The values of lattice parameter a and density in this table are calculated, not measured. They come from PBEsol runs in VASP for 11 crystals of the Cu3Au type. The column of mean atomic mass comes from the formula, not from the calculations.

```
crystal  a (Å)  density (g/cm³)  mean atomic mass (u)
Rb3Sr    6.707             1.89                  86.0
Sr3Mg    5.567             2.76                  71.8
Ca3Hg    5.000             4.26                  80.2
Ca3Pb    4.997             4.36                  81.9
Sn3Te    4.773             7.39                 120.9
GdIn3    4.577             8.69                 125.4
Sc3Al    4.381             3.20                  40.5
ScAl3    4.073             3.10                  31.5
GaAg3    4.037             9.93                  98.3
CoGe3    3.936             7.58                  69.2
Cu3Pd    3.656            10.09                  74.3
```

The density is highest for Cu3Pd, with 10.09 g/cm³. It is lowest for Rb3Sr, with 1.89 g/cm³. In this table, the lattice parameter a tends to be smaller where the density is higher. Compare Ca3Pb with ScAl3. The density of Ca3Pb is higher, at 4.36 g/cm³ versus 3.10 g/cm³. Its lattice parameter a, at 4.997 Å versus 4.073 Å, is larger all the same.